The table lists the layer spacing and mean nearest-neighbour distance of 9 sheets that contain molybdenum, which we calculate with PET-OMat-S+D3(BJ) in UPET.

```
crystal                    form  layer spacing (Å)  mean nearest-neighbour distance (Å)
Mo3TeSeS4              2 layers              6.383                                 2.44
W3MoSeS7               2 layers              6.195                                 2.41
WMo2Se6                2 layers              6.387                                 2.53
WMoSe4                 2 layers              6.427                                 2.53
MoSe2      parallel, Se over Mo              6.363                                 2.53
WMoSe3S                2 layers              6.369                                 2.47
MoTeS                  4 layers              6.388                                 2.52
WMo2Se3S3              2 layers              6.285                                 2.44
MoS2                   3 layers              6.104                                 2.40
```

A larger mean nearest-neighbour distance largely goes together with a larger layer spacing, though not for every pair of crystals. Compared with Mo3TeSeS4, MoSe2 has a larger mean nearest-neighbour distance (2.53 Å against 2.44 Å) but a smaller layer spacing (6.363 Å against 6.383 Å), contrary to the trend. Averaged over the 6 crystals that contain sulfur, the layer spacing is 6.287 Å, compared with 6.392 Å for the rest.